### Zinc vacancies: maximum shift of a host atom and defect formation energy

What follows is a table of 11 zinc vacancies. The maximum shift of a host atom and defect formation energy given for each were calculated in SevenNet with SevenNet-0.

| crystal | crystal structure | defect | max. shift of a host atom (Å) | defect formation energy (eV) |
|---|---|---|---|---|
| MgZnO2 | R-3m | Zn vacancy, cell of 31 atoms | 0.13 | 4.4 |
| MgZnSiO4 | Imma | Zn vacancy, cell of 27 atoms | 0.11 | 4.3 |
| Zn2TeSe | P3m1 | Zn vacancy (next to 1 Se and 3 Te), cell of 35 atoms | 0.28 | 1.5 |
| MgZnCd2S4 | P3m1 | Zn vacancy, +0.5% biaxial strain in the (0001) plane, cell of 31 atoms | 0.10 | 3.5 |
| MgZn5O6 | Cm | Zn vacancy (site 2 of 5), cell of 35 atoms | 0.63 | 5.2 |
| ZnCdO2 | P3m1 | Zn vacancy (site 2 of 2), cell of 31 atoms | 0.37 | 4.9 |
| ZnCuO2 | P3m1 | Zn vacancy, cell of 35 atoms | 0.46 | 3.8 |
| MgZn2O3 | Cmc2_1 | Zn vacancy (site 1 of 2), cell of 23 atoms | 0.32 | 5.6 |
| Zn3SeS2 | P3m1 | Zn vacancy (site 2 of 6), cell of 35 atoms | 0.16 | 2.9 |
| ZnGa2O4 | spinel | Zn vacancy, cell of 27 atoms | 0.09 | 6.2 |
| ZnAu | CsCl type | Zn vacancy, cell of 31 atoms | 0.10 | -0.1 |

The highest defect formation energy in the table belongs to the Zn vacancy in ZnGa2O4 (6.2 eV), the lowest to the Zn vacancy in ZnAu (-0.1 eV). Between the maximum shift of a host atom and the defect formation energy no clear relation can be seen in this table. The defects are neutral, and their energies are for atoms exchanged with the pure elements.